Below are surface energy and band gap of 18 films that contain oxygen. All values were calculated in SIESTA with PBE.

```json
[
  {"crystal": "VO2(010)", "crystal structure": "Pnma", "film": "3.9 Å", "surface energy (J/m²)": 0.31, "band gap (eV)": 0.0},
  {"crystal": "PtRhO4(010)", "crystal structure": "Cmmm", "film": "6.5 Å", "surface energy (J/m²)": 1.00, "band gap (eV)": 0.0},
  {"crystal": "SrNb2PbO6(100)", "crystal structure": "I-42m", "film": "11.5 Å", "surface energy (J/m²)": 1.07, "band gap (eV)": 0.0},
  {"crystal": "TiTaO4(010)", "crystal structure": "Cmmm", "film": "10.2 Å", "surface energy (J/m²)": 0.54, "band gap (eV)": 0.0},
  {"crystal": "MgZnO2(11-20)", "crystal structure": "R-3m", "film": "4.6 Å", "surface energy (J/m²)": 2.12, "band gap (eV)": 0.2},
  {"crystal": "LiO2(001)", "crystal structure": "Pnnm", "film": "5.3 Å", "surface energy (J/m²)": 0.32, "band gap (eV)": 0.3},
  {"crystal": "NiAs2O6(11-20)", "crystal structure": "P-31m", "film": "9.7 Å", "surface energy (J/m²)": 1.11, "band gap (eV)": 0.8},
  {"crystal": "MgZnCdO3(11-20)", "crystal structure": "P3m1", "film": "7.8 Å", "surface energy (J/m²)": 1.79, "band gap (eV)": 1.0},
  {"crystal": "TiO2(001)", "crystal structure": "P4_2/mnm", "film": "4.4 Å", "surface energy (J/m²)": 2.00, "band gap (eV)": 1.3},
  {"crystal": "Li2AlGaO4(010)", "crystal structure": "C2/m", "film": "7.2 Å", "surface energy (J/m²)": 1.83, "band gap (eV)": 2.4},
  {"crystal": "LaCuO2(11-20)", "crystal structure": "R-3m", "film": "3.8 Å", "surface energy (J/m²)": 0.67, "band gap (eV)": 2.6},
  {"crystal": "SiGeO4(010)", "crystal structure": "P2_1/c", "film": "8.7 Å", "surface energy (J/m²)": 0.91, "band gap (eV)": 2.7},
  {"crystal": "TaGaO4(010)", "crystal structure": "Pmc2_1", "film": "15.0 Å", "surface energy (J/m²)": 0.39, "band gap (eV)": 2.8},
  {"crystal": "Sr2HfSnO6(100)", "crystal structure": "I4/m", "film": "5.8 Å", "surface energy (J/m²)": 1.04, "band gap (eV)": 2.9},
  {"crystal": "HfTiO4(110)", "crystal structure": "I4_1/amd", "film": "4.8 Å", "surface energy (J/m²)": 0.96, "band gap (eV)": 3.1},
  {"crystal": "SrHfO3(100)", "crystal structure": "I4/mcm", "film": "5.8 Å", "surface energy (J/m²)": 1.14, "band gap (eV)": 3.8},
  {"crystal": "LaNbO4(001)", "crystal structure": "I4_1/a", "film": "11.7 Å", "surface energy (J/m²)": 0.68, "band gap (eV)": 3.8},
  {"crystal": "MgBe3O4(11-20)", "crystal structure": "P3m1", "film": "5.7 Å", "surface energy (J/m²)": 0.96, "band gap (eV)": 4.3}
]
```

Averaged over the 3 crystals that contain hafnium, the band gap is 3.3 eV. Over the others it is 1.5 eV. Across the table, surface energy and band gap vary without a clear relation.